I calculated the Poisson's ratio, longitudinal speed of sound and volume per atom of 10 crystals of two elements with PET-MAD-S 1.6, using UPET 0.3.1, and the values are collected in the table below.

| crystal | Poisson's ratio | longitudinal speed of sound (km/s) | volume per atom (Å³) |
|---|---|---|---|
| AlRu (P2_13) | 0.308 | 6.2 | 13.8 |
| SrSi2 (P4_332) | 0.316 | 5.3 | 23.2 |
| NbMo (CsCl type) | 0.322 | 5.0 | 16.9 |
| WC (wurtzite) | 0.432 | 4.9 | 12.5 |
| BaSi2 (P4_332) | 0.245 | 4.8 | 25.3 |
| ReGe2 (C2/m) | 0.245 | 4.7 | 16.2 |
| LaMg2 (cubic Laves) | 0.250 | 4.0 | 28.0 |
| MgTe (P6_422) | 0.326 | 3.9 | 30.2 |
| Li2La (P6/mmm) | 0.279 | 3.1 | 26.5 |
| Lu2Y (R-3m) | 0.326 | 2.8 | 29.9 |

The volume per atom of NbMo is 16.9 Å³ and that of MgTe is 30.2 Å³, even though their Poisson's ratios are nearly equal (0.322 and 0.326). I can't find any clear relation between Poisson's ratio and volume per atom in this table.